Density, elastic constant C44, formation energy and Debye temperature across crystals of four elements

For 9 crystals of four elements, density, elastic constant C44, formation energy and Debye temperature were calculated with HSE06, using VASP 6.6.1. The results are tabulated below. These calculations do not show whether every one of these crystals can be made. Some exist only on paper.

```
crystal,structure,density (g/cm³),C44 (GPa),formation energy (eV/atom),elastic Debye temperature (K)
CaMg2AsP,P3m1,2.89,45.3,-1.07,445.62
AlCdPS,R3m,3.73,28.8,-0.74,353.92
AlCd2AgSe4,I-42m,5.22,24.9,-0.77,206.12
SiGeSn2O8,I-4m2,5.89,73.8,-1.88,578.62
Ca2NbAlO6,Fm-3m,4.38,113.8,-3.11,752.32
In2CdSiAs4,I-42m,5.32,44.0,-0.29,277.32
SrMg2AsP,P3m1,3.35,45.1,-1.09,400.41
ScCdPS,R3m,3.56,12.2,-0.99,232.85
Sr2NbAlO6,Fm-3m,5.53,130.4,-3.15,665.90
```

In most pairs of crystals, the one with the higher Debye temperature also has the higher elastic constant C44. AlCdPS and In2CdSiAs4 break the pattern. Debye temperature: 353.92 K for AlCdPS, 277.32 K for In2CdSiAs4. Elastic constant C44: 28.8 GPa for AlCdPS, 44.0 GPa for In2CdSiAs4, so the elastic constant C44 of AlCdPS is lower. For the 3 crystals that contain oxygen, the mean Debye temperature comes to 665.61 K. The other crystals give 319.37 K.